**Longitudinal speed of sound and mean nearest-neighbour distance in crystals that contain aluminium**

Below are longitudinal speed of sound and mean nearest-neighbour distance for 15 crystals that contain aluminium. The values come from EAM calculations run in LAMMPS. The mean atomic mass is not a calculated result. It follows from the formula.

```
crystal	structure	longitudinal speed of sound (km/s)	mean atomic mass (u)	mean nearest-neighbour distance (Å)
Al8CoNi3	Pm-3m	6.01	37.6	2.43
Al8Co3Ni	Pm-3m	6.39	37.6	2.43
ZrAlFe4	Pmma	6.37	56.9	2.57
AlCu3	Cu3Au type	5.52	54.4	2.57
TiAlCu	Imma	5.10	46.1	2.66
Al2CoPd6	Cm	4.81	83.5	2.71
AlWMo2	Imm2	5.51	100.7	2.72
AlCuAg2	C2/c	4.65	76.6	2.76
Al12Cu3Pt	Im-3m	5.57	44.3	2.78
TiTaAlMo	F-43m	4.77	87.9	2.83
Al5Ag	P2/m	5.61	40.5	2.86
Al3Ag	Cu3Au type	5.32	47.2	2.87
AlAg3	Cu3Au type	3.98	87.6	2.88
AlAu3	Cu3Au type	3.36	154.5	2.88
Al3Pb	Cu3Au type	3.43	72.0	3.12
```

The longitudinal speed of sound ranges from 3.36 km/s for AlAu3 to 6.39 km/s for Al8Co3Ni. Mostly, the mean nearest-neighbour distance is smaller in crystals whose longitudinal speed of sound is higher. Against the trend, Al5Ag has a higher longitudinal speed of sound than TiAlCu, 5.61 km/s against 5.10 km/s, and a mean nearest-neighbour distance that is larger, 2.86 Å against 2.66 Å. The same break shows for Al3Ag against AlCuAg2. With the higher longitudinal speed of sound, 5.32 km/s against 4.65 km/s, Al3Ag still has a mean nearest-neighbour distance that is larger, 2.87 Å against 2.76 Å. AlCu3 5.52 km/s, AlAg3 3.98 km/s, AlAu3 3.36 km/s. Down the group, the longitudinal speed of sound falls at each step.